Substitution energy and gap between filled and empty levels of point defects in crystals that contain silver

Listed below are 8 point defects in crystals that contain silver together with their substitution energy and gap between filled and empty levels, each obtained from an HSE06 calculation in VASP 6.6.1.

```
crystal        crystal structure                      defect  substitution energy (eV)  gap between filled and empty levels (eV)
CuAgHgGeTe4                  I-4  Na-doped, cell of 40 atoms                      −0.8                                      0.00
ScZrAgSe4                   Imma  Lu-doped, cell of 28 atoms                      −0.2                                      1.03
InAgSe2                    I-42d  Ga-doped, cell of 40 atoms                      −0.1                                      1.09
Ag3AsS4                   Pmn2_1  Te-doped, cell of 32 atoms                       0.4                                      1.35
CdCuAgSiTe4                  I-4  Au-doped, cell of 40 atoms                       1.3                                      0.00
Ga2CuAgTe2Se2                 C2  Sb-doped, cell of 40 atoms                       1.5                                      0.00
AlAgO2                  P6_3/mmc  Co-doped, cell of 32 atoms                       4.3                                      2.85
InAgO2                      R-3m  Hg-doped, cell of 28 atoms                       5.2                                      0.00
```

A mean gap between filled and empty levels of 0.00 eV is found for the 3 crystals that contain tellurium, and one of 1.26 eV for those that do not. Within this set, knowing the gap between filled and empty levels of a crystal says little about its substitution energy.

The defects considered carry no charge. Their energies assume that atoms are exchanged with the pure elements.